For this comparison I took 6 crystals of space group R3c that contain selenium and calculated their mean nearest-neighbour distance and density with PBE, using Quantum ESPRESSO. The mean atomic mass is not a result of the calculations. I read it off the formula.

| crystal | mean nearest-neighbour distance (Å) | density (g/cm³) | mean atomic mass (u) |
|---|---|---|---|
| LiNbSe3 | 2.50 | 4.99 | 67 |
| TiCrSe3 | 2.53 | 5.53 | 67 |
| Ag3PSe3 | 2.43 | 5.71 | 84 |
| Ag3AsSe3 | 2.51 | 6.04 | 91 |
| Ag3SbSe3 | 2.57 | 6.24 | 97 |
| Ag3BiSe3 | 2.62 | 7.12 | 110 |

I see a general tendency for the mean nearest-neighbour distance to be larger when the density is higher. It is a tendency, not a law. Ag3PSe3 and LiNbSe3 break the pattern. With 5.71 g/cm³, Ag3PSe3 has the higher density (against 4.99 g/cm³ for LiNbSe3), while its mean nearest-neighbour distance of 2.43 Å is smaller than the 2.50 Å of LiNbSe3. The largest mean nearest-neighbour distance in the table belongs to Ag3BiSe3, at 2.62 Å, and the smallest to Ag3PSe3, at 2.43 Å. In the series Ag3PSe3 2.43 Å, Ag3AsSe3 2.51 Å, Ag3SbSe3 2.57 Å, Ag3BiSe3 2.62 Å, one element is replaced by its heavier neighbour in the same group each time, and the mean nearest-neighbour distance goes up each time.